### Table of mean nearest-neighbour distance, minimum direct gap and effective electron mass: crystals that contain phosphorus

The table lists 9 crystals that contain phosphorus with their mean nearest-neighbour distance, minimum direct gap and effective electron mass, all calculated with LDA in GPAW.

| crystal | structure | mean nearest-neighbour distance (Å) | minimum direct gap (eV) | electron mass (mₑ) |
|---|---|---|---|---|
| Al3InP4 | P-43m | 2.3785 | 1.61 | 0.46 |
| GaB2As2P | P3m1 | 2.0603 | 1.26 | 0.32 |
| ScGaAsP | R3m | 2.4257 | 1.25 | 0.53 |
| AlGaAsP | P3m1 | 2.3850 | 1.18 | 0.31 |
| Mg2PCl | P-6m2 | 2.5573 | 1.07 | 0.28 |
| CuBiPCl | P3m1 | 2.5500 | 1.00 | 0.27 |
| GaBP2 | P-6m2 | 2.0857 | 0.84 | 0.21 |
| InB3P4 | I-42m | 2.0329 | 0.57 | 0.29 |
| Al2SbP | P3m1 | 2.4329 | 0.34 | 0.17 |

As a tendency, the crystals with the larger effective electron masses are also those with the larger minimum direct gaps, with some exceptions. Compare InB3P4 and CuBiPCl: the effective electron mass is 0.29 mₑ for InB3P4 and 0.27 mₑ for CuBiPCl, while the minimum direct gap is 0.57 eV and 1.00 eV. So here the larger effective electron mass goes with the smaller minimum direct gap. The largest minimum direct gap in the set belongs to Al3InP4 at 1.61 eV, the smallest to Al2SbP at 0.34 eV.